## Crystals of space group P-43m compared by band gap and mean nearest-neighbour distance

This table covers 12 crystals of space group P-43m. Its columns give the band gap and mean nearest-neighbour distance, computed with r2SCAN+SOC using the unnamed code.

```
crystal   band gap (eV)  mean nearest-neighbour distance (Å)
ScB3N4            3.334                                1.693
ScAl3N4           3.744                                1.933
Ti3SiC4           1.014                                1.964
ScGa3N4           2.798                                1.978
Ti3SnC4           1.619                                2.065
Cu3AsS4           0.000                                2.273
Si3Ge4Sn          0.406                                2.446
SiGe4Sn3          0.000                                2.523
VAg3Te4           0.543                                2.656
Zn3HgTe4          0.842                                2.678
In7CuAu4          0.000                                2.776
In7Au4Sb          0.000                                2.842
```

The mean nearest-neighbour distance and the band gap tend to go opposite ways. A larger mean nearest-neighbour distance usually comes with a smaller band gap. There can be exceptions. Compare Zn3HgTe4 with Cu3AsS4. The mean nearest-neighbour distance is 2.678 Å for Zn3HgTe4 and 2.273 Å for Cu3AsS4. The band gap is 0.842 eV for Zn3HgTe4 and 0.000 eV for Cu3AsS4. So here the trend breaks, since the band gap of Zn3HgTe4 is larger.